# Table of density, mean nearest-neighbour distance and formation energy: crystals of three elements

We calculated the density, mean nearest-neighbour distance and formation energy of 12 crystals of three elements with MACE-MPA-0 in MACE and give the results in the table. Unlike the other columns, the mean atomic mass comes from the formula, not from the calculations.

| crystal | density (g/cm³) | mean nearest-neighbour distance (Å) | formation energy (eV/atom) | mean atomic mass (u) |
|---|---|---|---|---|
| Al4Ga3P7 (R3m) | 3.043 | 2.3791 | -0.543 | 38 |
| AlGa3Sb4 (Amm2) | 5.030 | 2.6843 | -0.166 | 90 |
| CuSiO3 (R32) | 5.124 | 1.8474 | -1.770 | 28 |
| MgRuO3 (R-3) | 5.309 | 2.0205 | -1.711 | 35 |
| TaNbO5 (Pmn2_1) | 5.812 | 1.9015 | -2.883 | 51 |
| LiAgSn2 (P-3m1) | 6.190 | 2.7781 | -0.095 | 88 |
| AlBi3O6 (Cm) | 8.294 | 2.0901 | -1.682 | 75 |
| Ti2RuMo2 (I4/mmm) | 8.336 | 2.6729 | -0.411 | 78 |
| Lu2ZnO4 (I4/mmm) | 9.463 | 1.9898 | -2.761 | 68 |
| Ta2Co7Mo4 (R3m) | 11.419 | 2.4859 | -0.127 | 89 |
| NiPtSi (Pm) | 11.892 | 2.3268 | -0.588 | 94 |
| LaIr3B2 (P6/mmm) | 14.470 | 2.3782 | -0.654 | 123 |

The formation energy and the mean nearest-neighbour distance tend to go together. A higher formation energy usually comes with a larger mean nearest-neighbour distance. One case against the tendency: CuSiO3 has a formation energy of -1.770 eV/atom and TaNbO5 one of -2.883 eV/atom, but the mean nearest-neighbour distance of CuSiO3 (1.8474 Å) is smaller than that of TaNbO5 (1.9015 Å). The 5 crystals that contain oxygen have a mean formation energy of -2.161 eV/atom, the others one of -0.369 eV/atom.